### Table of band gaps for crystals that contain magnesium

The values of band gaps shown here for 8 crystals that contain magnesium come from PBEsol calculations carried out in Quantum ESPRESSO. Before these calculations, all structures had been relaxed using PBE. The mean atomic mass depends only on the formula, so it is not an outcome of the calculations.

| crystal | structure | band gap (eV) | mean atomic mass (u) |
|---|---|---|---|
| MgVAsP | P-6m2 | 0.0 | 45.3 |
| CaMgAl8Co2 | Cmmm | 0.0 | 33.2 |
| SrMg2N2 | P-3m1 | 1.7 | 32.8 |
| MgZn2O3 | Cmc2_1 | 1.3 | 33.8 |
| MgCu2Sn | P6_3/mmc | 0.0 | 67.5 |
| MgO | Pm-3n | 2.8 | 20.2 |
| MgV2O4 | Imma | 0.0 | 27.2 |
| CaMgO2 | Fd-3m | 3.9 | 24.1 |

The mean atomic mass of CaMgAl8Co2 and of SrMg2N2 is nearly identical, at 33.2 u and 32.8 u, yet the band gap is 0.0 eV for CaMgAl8Co2 and 1.7 eV for SrMg2N2. A higher mean atomic mass tends to go with a smaller band gap, although not in every case. This does not hold for MgZn2O3 and MgV2O4. The mean atomic mass of MgZn2O3 is higher (33.8 u against 27.2 u), but its band gap of 1.3 eV is larger than the 0.0 eV of MgV2O4. The mean band gap is 2.0 eV for the 4 crystals that contain oxygen and 0.4 eV for all the others.